## Calculated maximum shift of a host atom and outward shift of the neighbours of rubidium vacancies

For 10 rubidium vacancies, the maximum shift of a host atom and outward shift of the neighbours were calculated with MACE-MPA-0 using MACE, and the results are collected below.

```
crystal    crystal structure                                                                 defect  max. shift of a host atom (Å)  mean outward shift of neighbours (Å)
CsRbGa2S4                 C2                                           Rb vacancy, cell of 31 atoms                          0.444                                  0.13
RbLuSe2                 R-3m                                           Rb vacancy, cell of 27 atoms                          0.126                                  0.00
RbMgBO3             P6_3/mmc                                           Rb vacancy, cell of 35 atoms                          0.161                                 -0.08
Rb2SnO2           P2_12_12_1                             Rb vacancy (4-fold site), cell of 39 atoms                          1.003                                  0.14
CsRbO           half-Heusler  Rb vacancy, −0.5% biaxial strain in the (001) plane, cell of 23 atoms                          0.349                                  0.13
Rb3NbO8                I-42m                            Rb vacancy (12-fold site), cell of 23 atoms                          0.141                                  0.07
Rb2Sn2O3                R-3m                             Rb vacancy (site 2 of 2), cell of 27 atoms                          0.202                                  0.19
Rb                       hcp                                           Rb vacancy, cell of 35 atoms                          0.065                                 -0.05
RbNbO3                  Amm2                                           Rb vacancy, cell of 29 atoms                          0.123                                  0.01
RbMnF3      cubic perovskite                                           Rb vacancy, cell of 29 atoms                          0.108                                  0.07
```

The Rb vacancy in Rb2Sn2O3 has the largest outward shift of the neighbours (0.19 Å) and the Rb vacancy in RbMgBO3 the smallest outward shift of the neighbours (-0.08 Å). Crystals with a larger outward shift of the neighbours tend to have a larger maximum shift of a host atom as well. The trend does not hold for the Rb vacancy in RbMnF3 and the Rb vacancy in RbMgBO3, among others: the Rb vacancy in RbMnF3 has the larger outward shift of the neighbours of the two (0.07 Å against -0.08 Å) but a smaller maximum shift of a host atom (0.108 Å against 0.161 Å). The comparison of the Rb vacancy in Rb2Sn2O3 with the Rb vacancy in CsRbGa2S4 also runs against the tendency. The Rb vacancy in Rb2Sn2O3 has a larger outward shift of the neighbours, 0.19 Å compared with 0.13 Å, while its maximum shift of a host atom, 0.202 Å, is smaller than that of the Rb vacancy in CsRbGa2S4, 0.444 Å.